Mean nearest-neighbour distance, basal-plane product of resistivity and mean free path and c-axis Drude plasma energy computed for a set of crystals of space group I4mm that contain nitrogen

Each of the 9 crystals of space group I4mm that contain nitrogen in the table was calculated with PBE in VASP, and the table gives the resulting mean nearest-neighbour distance, basal-plane product of resistivity and mean free path and c-axis Drude plasma energy.

| crystal | mean nearest-neighbour distance (Å) | basal-plane product of resistivity and mean free path (×10⁻¹⁶ Ω m²) | c-axis Drude plasma energy (eV) |
|---|---|---|---|
| ZrHf2C2N | 2.29 | 13.73 | 5.3 |
| Hf2TiC2N | 2.23 | 13.17 | 5.0 |
| Zr2HfCN2 | 2.29 | 8.80 | 4.5 |
| Hf2NbC2N | 2.26 | 9.07 | 3.9 |
| HfTaNbN3 | 2.19 | 4.98 | 3.8 |
| Zr2NbCN2 | 2.25 | 7.08 | 3.7 |
| HfTi2CN2 | 2.12 | 7.96 | 3.5 |
| TiNb2CN2 | 2.15 | 5.46 | 3.3 |
| HfNb2CN2 | 2.20 | 5.66 | 1.8 |

As a rule, though not without exceptions, the c-axis Drude plasma energy is higher for crystals whose mean nearest-neighbour distance is larger. A departure from this pattern is seen for Hf2NbC2N and Hf2TiC2N. Their mean nearest-neighbour distances are 2.26 Å and 2.23 Å, so Hf2NbC2N has the larger mean nearest-neighbour distance, but the c-axis Drude plasma energies are 3.9 eV and 5.0 eV, so the c-axis Drude plasma energy of Hf2NbC2N is lower. Here, too, the tendency does not hold. For HfNb2CN2, the mean nearest-neighbour distance is larger than for HfTi2CN2 (2.20 Å and 2.12 Å), whereas the c-axis Drude plasma energy is lower (1.8 eV and 3.5 eV).